Electron affinity, minimum direct gap, surface energy and ionisation energy across films with (110) faces

This memo reports electron affinity, minimum direct gap, surface energy and ionisation energy for 14 films with (110) faces. All values come from PBEsol calculations in VASP 6.6.1.

| crystal | crystal structure | film | electron affinity (eV) | minimum direct gap (eV) | surface energy (J/m²) | ionisation energy (eV) |
|---|---|---|---|---|---|---|
| CsRbCl2(110) | P4/mmm | 6.7 Å | 1.14 | 4.606 | 0.098 | 5.75 |
| NaF(110) | rock salt | 13.1 Å | 1.25 | 4.983 | 0.659 | 6.23 |
| HfNF(110) | half-Heusler | 12.7 Å | 1.86 | 3.433 | 1.195 | 5.02 |
| YbH2(110) | Pnma | 7.4 Å | 1.98 | 2.708 | 0.997 | 4.64 |
| MgZnSe2(110) | I-42d | 4.1 Å | 3.39 | 2.733 | 0.384 | 6.13 |
| Cs2PtF6(110) | Fm-3m | 6.3 Å | 3.71 | 2.749 | 0.135 | 6.46 |
| ZrCoBi(110) | half-Heusler | 8.7 Å | 3.86 | 0.235 | 1.659 | 4.08 |
| CdS(110) | zinc blende | 4.2 Å | 3.87 | 2.090 | 0.359 | 5.96 |
| ZrTiO4(110) | Pmc2_1 | 7.1 Å | 4.03 | 3.491 | 0.434 | 7.52 |
| Ga2SeS(110) | Pmn2_1 | 10.4 Å | 4.30 | 1.458 | 0.516 | 5.69 |
| GaP(110) | zinc blende | 15.4 Å | 4.30 | 1.608 | 0.885 | 5.29 |
| InAs(110) | zinc blende | 6.4 Å | 4.56 | 0.859 | 0.582 | 4.92 |
| InN(110) | zinc blende | 7.1 Å | 4.71 | 0.668 | 1.438 | 5.36 |
| HfSiO4(110) | F-43m | 8.7 Å | 5.06 | 0.858 | 1.613 | 5.92 |

A larger electron affinity usually goes with a smaller minimum direct gap in this set. Compare ZrTiO4(110) and YbH2(110). The electron affinity of ZrTiO4(110) is larger, 4.03 eV against 1.98 eV, yet its minimum direct gap of 3.491 eV is larger than the 2.708 eV of YbH2(110). HfSiO4(110) tops the table in electron affinity with 5.06 eV. CsRbCl2(110) sits at the bottom with 1.14 eV. Crystals that contain fluorine, 3 in all, average 2.27 eV in electron affinity, against 3.75 eV for the remainder.